Calculations with the unnamed plane-wave code at the r2SCAN+rVV10 level furnish the elastic constant C44, shear modulus, elastic constant C13 and bulk modulus of the 12 crystals of space group P-3m1 collected in the following table.

| crystal | C44 (GPa) | shear modulus (GPa) | C13 (GPa) | bulk modulus (GPa) |
|---|---|---|---|---|
| CaPb3I8 | 6.3 | 7.3 | 8.62 | 14.2 |
| SnPb2I6 | 6.7 | 7.2 | 9.12 | 14.5 |
| Ga2CoS4 | 9.6 | 18.7 | 15.53 | 46.5 |
| PtSnS4 | 12.2 | 27.2 | 18.05 | 42.8 |
| MnGa2S4 | 13.2 | 24.1 | 15.98 | 43.2 |
| AlInCu2O4 | 26.1 | 52.2 | 113.51 | 161.3 |
| FeH2O2 | 29.3 | 34.7 | 31.25 | 62.5 |
| MgH2O2 | 32.0 | 45.8 | 16.70 | 60.9 |
| AlGaCu2O4 | 35.8 | 76.5 | 103.51 | 185.7 |
| YIn2N3 | 86.9 | 100.3 | 96.79 | 181.3 |
| YGa2N3 | 92.0 | 91.3 | 98.00 | 203.9 |
| YSc2N3 | 149.9 | 150.4 | 93.16 | 198.0 |

The elastic constant C44 and the bulk modulus broadly rise together: where the one is higher, the other is usually higher as well. Compare MgH2O2 with AlInCu2O4. With 32.0 GPa against 26.1 GPa, MgH2O2 has a higher elastic constant C44, yet its bulk modulus of 60.9 GPa is lower than the 161.3 GPa of AlInCu2O4. Those crystals that contain yttrium, 3 in number, average 194.4 GPa in bulk modulus, whereas the rest average 70.2 GPa. No crystal in the table exceeds YGa2N3 in bulk modulus (203.9 GPa), and none falls below CaPb3I8 (14.2 GPa).